**Calculated maximum atomic spin moment and density of states near the Fermi level of point defects in crystals that contain nickel**

Each row of the table is one of 11 point defects in crystals that contain nickel, with its maximum atomic spin moment and density of states near the Fermi level as obtained from SCAN calculations in VASP. The calculations start from structures that were relaxed earlier with PBEsol.

```json
[
  {"crystal": "Al2CoNi3", "crystal structure": "P4mm", "defect": "Ni vacancy (site 2 of 3), cell of 23 atoms", "max. spin moment of an atom (μB)": 1.6, "DOS within 0.4 eV of the Fermi level (states/eV per atom)": 0.5},
  {"crystal": "NiPd", "crystal structure": "WC type", "defect": "Pd vacancy, cell of 35 atoms", "max. spin moment of an atom (μB)": 1.1, "DOS within 0.4 eV of the Fermi level (states/eV per atom)": 0.7},
  {"crystal": "Fe3Ni8Pt", "crystal structure": "Pmmm", "defect": "12.5% Co", "max. spin moment of an atom (μB)": 3.2, "DOS within 0.4 eV of the Fermi level (states/eV per atom)": 0.5},
  {"crystal": "LaNi5", "crystal structure": "P6/mmm", "defect": "25% K", "max. spin moment of an atom (μB)": 0.5, "DOS within 0.4 eV of the Fermi level (states/eV per atom)": 0.8},
  {"crystal": "TiNi4Mo", "crystal structure": "F-43m", "defect": "Mo-on-Ti antisite, cell of 24 atoms", "max. spin moment of an atom (μB)": 0.7, "DOS within 0.4 eV of the Fermi level (states/eV per atom)": 1.0},
  {"crystal": "Al4Co2NiAg", "crystal structure": "Pmmm", "defect": "25% Au", "max. spin moment of an atom (μB)": 1.3, "DOS within 0.4 eV of the Fermi level (states/eV per atom)": 0.3},
  {"crystal": "Ti2Ni", "crystal structure": "antifluorite", "defect": "Pt-doped, cell of 24 atoms", "max. spin moment of an atom (μB)": 0.6, "DOS within 0.4 eV of the Fermi level (states/eV per atom)": 1.2},
  {"crystal": "MnNi2Si", "crystal structure": "Heusler", "defect": "Si-on-Ni antisite, cell of 32 atoms", "max. spin moment of an atom (μB)": 3.6, "DOS within 0.4 eV of the Fermi level (states/eV per atom)": 0.5},
  {"crystal": "ZnNi3", "crystal structure": "Cu3Au type", "defect": "25% Cu", "max. spin moment of an atom (μB)": 0.5, "DOS within 0.4 eV of the Fermi level (states/eV per atom)": 0.9},
  {"crystal": "FeNi3", "crystal structure": "Cu3Au type", "defect": "12.5% Zn", "max. spin moment of an atom (μB)": 3.1, "DOS within 0.4 eV of the Fermi level (states/eV per atom)": 0.6},
  {"crystal": "CoNiCu", "crystal structure": "I4mm", "defect": "Co vacancy, cell of 26 atoms", "max. spin moment of an atom (μB)": 2.0, "DOS within 0.4 eV of the Fermi level (states/eV per atom)": 0.8}
]
```

In this table, a larger maximum atomic spin moment mostly goes along with a lower density of states near the Fermi level. Al4Co2NiAg with 25% Au and FeNi3 with 12.5% Zn are one counterexample. The maximum atomic spin moment of FeNi3 with 12.5% Zn (3.1 μB) is larger than that of Al4Co2NiAg with 25% Au (1.3 μB), but the density of states near the Fermi level of FeNi3 with 12.5% Zn (0.6 states/eV per atom) is higher than that of Al4Co2NiAg with 25% Au (0.3 states/eV per atom). Among the crystals, 3 contain cobalt. Their mean density of states near the Fermi level is 0.5 states/eV per atom, compared with 0.8 states/eV per atom for the remaining ones.